# Films with (001) faces that contain oxygen: mean nearest-neighbour distance and band gap

For 8 films with (001) faces that contain oxygen we ran PBEsol calculations in Quantum ESPRESSO. The table shows the resulting mean nearest-neighbour distance and band gap.

| crystal | crystal structure | film | mean nearest-neighbour distance (Å) | band gap (eV) |
|---|---|---|---|---|
| NbAlO4(001) | C2/m | 6.2 Å | 1.8646 | 3.7 |
| SrWO4(001) | I4_1/a | 5.9 Å | 1.9052 | 4.5 |
| Zn3W3S4O8(001) | – | 7 Å, S at the surface | 1.9402 | 1.9 |
| Ti3S2O4(001) | – | 7 Å, S at the surface | 2.0127 | 1.1 |
| YTaO4(001) | P2_1 | 15.9 Å | 2.0261 | 2.6 |
| CdSnO3(001) | C2/m | 14.1 Å | 2.0607 | 0.9 |
| BaCuPbO3(001) | – | 13 Å, Pb at the surface | 2.1441 | 0.0 |
| Cd3Cu2O5(001) | – | 12 Å, Cu at the surface | 2.1867 | 0.0 |

Crystals with a larger band gap tend to have a smaller mean nearest-neighbour distance, though not in every case. Not every pair follows this. For SrWO4(001) the band gap is 4.5 eV and the mean nearest-neighbour distance is 1.9052 Å. For NbAlO4(001) they are 3.7 eV and 1.8646 Å. So the larger band gap here comes with the larger mean nearest-neighbour distance.